**Point defects in crystals that contain indium: substitution energy and distance to the site's neighbours**

The data set covers 7 point defects in crystals that contain indium. Their substitution energy and distance to the site's neighbours are computed values, from MACE-MPA-0 calculations run in MACE.

```
crystal     crystal structure                      defect  substitution energy (eV)  mean distance to neighbours (Å)
InTlTe2                I4/mcm  Pb-doped, cell of 32 atoms                     0.350                             3.63
AlIn4Sb5                   Cm  Pb-doped, cell of 30 atoms                     0.640                             2.98
GaInAs2                   R3m  Si-doped, cell of 28 atoms                     1.106                             2.48
AlGa3In2N6               P3m1  Se-doped, cell of 48 atoms                     1.339                             2.43
Sc3InB                  Pm-3m   C-doped, cell of 35 atoms                    -1.380                             2.28
Ga2InN3                P6_3mc  Pb-doped, cell of 36 atoms                     1.940                             2.22
InGaZnO4                  R3m  Li-doped, cell of 28 atoms                     0.127                             2.05
```

Within this table, distance to the site's neighbours and substitution energy show no clear relationship. The 4 crystals that contain gallium have a mean substitution energy of 1.128 eV. For the remaining entries the mean is -0.130 eV. The defects are treated as neutral. Atoms added or removed are taken from or returned to the pure elements.